# Calculated volume per atom and density for crystals of space group Cmcm that contain silicon

Calculations with PBE in VASP supplied the volume per atom and density for the 12 crystals of space group Cmcm that contain silicon listed here. No calculation was needed for the mean atomic mass, which is fixed by the composition of each crystal.

```
crystal   volume per atom (Å³)  density (g/cm³)  mean atomic mass (u)
SiCl                      29.0            1.821                    32
Mg5SiN2                   17.6            2.096                    22
Si2F                      13.8            3.026                    25
SiC                       10.1            3.290                    20
Si2C                      11.1            3.394                    23
SiCN                       8.6            3.468                    18
In2SiS5                   23.5            3.697                    52
TiSi2                     14.4            4.010                    35
Si2Ge                     17.4            4.102                    43
GaSi                      17.8            4.570                    49
SiBi2Te5                  36.6            6.143                   136
Si2Bi                     23.8            6.167                    88
```

A higher mean atomic mass usually goes along with a larger volume per atom, although the pattern is not strict. The tendency does not hold everywhere. For GaSi, the mean atomic mass is 49 u, above the 32 u of SiCl, but the volume per atom of GaSi, 17.8 Å³, is smaller than that of SiCl, 29.0 Å³. Those 3 crystals that contain carbon average 9.9 Å³ in volume per atom, while the remaining ones average 21.5 Å³.